The table lists the elastic constant C12, static permittivity, minimum optical phonon frequency and minimum direct gap of 9 crystals that contain molybdenum. All values were calculated with PBEsol in VASP 6.6.1.

| crystal | structure | C12 (GPa) | static relative permittivity | min. optical phonon at Γ (cm⁻¹) | minimum direct gap (eV) |
|---|---|---|---|---|---|
| MoTeO6 | P4mm | 203.25 | 30.7 | -106 | 1.4 |
| In2MoO6 | P-31m | 146.81 | 41.0 | 53 | 2.1 |
| Ba2CaMoO6 | Fm-3m | 63.20 | 40.2 | -82 | 2.2 |
| Na2MoSnO6 | R-3 | 89.22 | 43.4 | 67 | 2.5 |
| Al6MoO12 | R-3 | 135.40 | 24.3 | 200 | 2.5 |
| K3Mo2IO7 | P6_3/mmc | 16.88 | 11.8 | 15 | 2.8 |
| Li2MoO4 | spinel | 54.14 | 10.8 | 124 | 4.0 |
| BaMoO4 | I4_1/a | 57.61 | 10.1 | 74 | 4.0 |
| Rb2MoO4 | spinel | 20.09 | 7.0 | 29 | 4.6 |

- The table shows a trend. Where the static permittivity is higher, the minimum direct gap is mostly smaller.
- One exception is Na2MoSnO6. It has a higher static permittivity than MoTeO6 (43.4 against 30.7), but its minimum direct gap is larger (2.5 eV against 1.4 eV).
- The static permittivity is highest for Na2MoSnO6 and lowest for Rb2MoO4. The values are 43.4 and 7.0.

Negative entries in the phonon table mark imaginary frequencies. A structure with an imaginary frequency is not stable in the form given here.